For 15 crystals that contain magnesium, the mean nearest-neighbour distance, elastic constant C13 and transverse speed of sound have been calculated with PET-OMat-S, using UPET. The results are collected in the table below.

```
crystal      structure  mean nearest-neighbour distance (Å)  C13 (GPa)  transverse speed of sound (km/s)
Li2MgBi         P4/mmm                               3.1043      12.30                             2.216
MgCd2Se2S         P3m1                               2.7662      40.86                             2.416
Mg6Sb3As          R-3m                               2.7489      21.67                             2.492
CsMg4P3         P4/mmm                               2.7345      10.35                             2.665
Mg6CdTe4Se3        R3m                               2.6981      25.18                             1.865
CaLi4MgSi2         R3m                               2.6459      19.10                             3.584
MgCdSn2P4          I-4                               2.5525      43.35                             2.698
MgCd5SeS5         P31m                               2.5401      36.18                             1.991
Mg5TeS4          I-4m2                               2.5122      41.41                             2.639
Mg2NbAlS6           R3                               2.3904      23.88                             2.641
MgZn4S5            R3m                               2.3659      37.88                             2.914
MgTiIn2N4        P-6m2                               2.0901      85.52                             2.917
MgO           wurtzite                               1.9934      85.86                             4.126
MgSiO3             R3c                               1.8215     105.48                             5.924
Mg3BeO4          I-42m                               1.8146     103.92                             5.015
```

Where the mean nearest-neighbour distance is larger, the elastic constant C13 is usually lower. One departure from the trend concerns MgCd2Se2S and CaLi4MgSi2. With a mean nearest-neighbour distance of 2.7662 Å, MgCd2Se2S lies above CaLi4MgSi2 at 2.6459 Å, but its elastic constant C13, 40.86 GPa, is higher than that of CaLi4MgSi2, 19.10 GPa. At the upper end of the range, Li2MgBi reaches a mean nearest-neighbour distance of 3.1043 Å. At the lower end stands Mg3BeO4, with 1.8146 Å.